## Data on crystals of space group C2/c: minimum direct gap and volume per atom

The minimum direct gap and volume per atom of the 10 crystals of space group C2/c in the following table are calculated values, obtained with PBE as implemented in GPAW.

| crystal | minimum direct gap (eV) | volume per atom (Å³) |
|---|---|---|
| Si2SnO6 | 3.1 | 12.635 |
| NaLiGe2 | 0.6 | 26.887 |
| YTaS4 | 0.7 | 21.820 |
| InAuO3 | 1.2 | 14.333 |
| Si5Sn3 | 0.6 | 25.717 |
| SrC2 | 2.6 | 19.487 |
| ZrMo2O8 | 2.9 | 13.419 |
| NaVO3 | 3.2 | 14.833 |
| SnO2 | 1.1 | 16.791 |
| CO2 | 7.0 | 7.948 |

There is a general tendency for the volume per atom to be smaller in crystals whose minimum direct gap is larger. The tendency does not hold for every pair. NaVO3 has the larger minimum direct gap (3.2 eV against 2.9 eV for ZrMo2O8), yet its volume per atom of 14.833 Å³ is larger than that of ZrMo2O8, at 13.419 Å³. For the 6 crystals that contain oxygen, the mean volume per atom comes to 13.326 Å³, and for the others to 23.478 Å³. The volume per atom ranges from 7.948 Å³ for CO2 up to 26.887 Å³ for NaLiGe2.

Because PBE usually overestimates volumes slightly, the densities it gives are slightly lower than measured.